## Table of band gaps for crystals that contain tellurium

We calculated the band gaps of 12 crystals that contain tellurium with PBE+D2, using Quantum ESPRESSO, and collected the results in the table below. All calculations start from structures relaxed with PBEsol. The mean atomic mass in the table comes straight from the formula, not from the calculations.

```
crystal	structure	mean atomic mass (u)	band gap (eV)
Mg3TeO6	R-3	29.65	3.129
VCu3Te4	P-43m	94.00	0.554
ZnTe	zinc blende	96.49	1.315
MgCu2GeTe4	I-4	91.80	0.000
LiNiAgTe2	C2/m	85.74	0.000
Cd6Te2SeS3	Pmm2	92.07	0.564
CdTe	wurtzite	120.00	0.816
LiCuAgTe2	C2/m	86.71	0.000
CaMn2Te3	P-3m1	88.79	0.000
ZnCdTe2	I-42d	108.25	0.999
Zn6Te2SeS3	Pmm2	68.55	1.188
MgZn5Te6	Pmm2	93.07	1.450
```

The band gap does not follow the mean atomic mass in any obvious way here. If we take only the 3 crystals that contain magnesium, the mean band gap is 1.526 eV. For the rest it is 0.604 eV.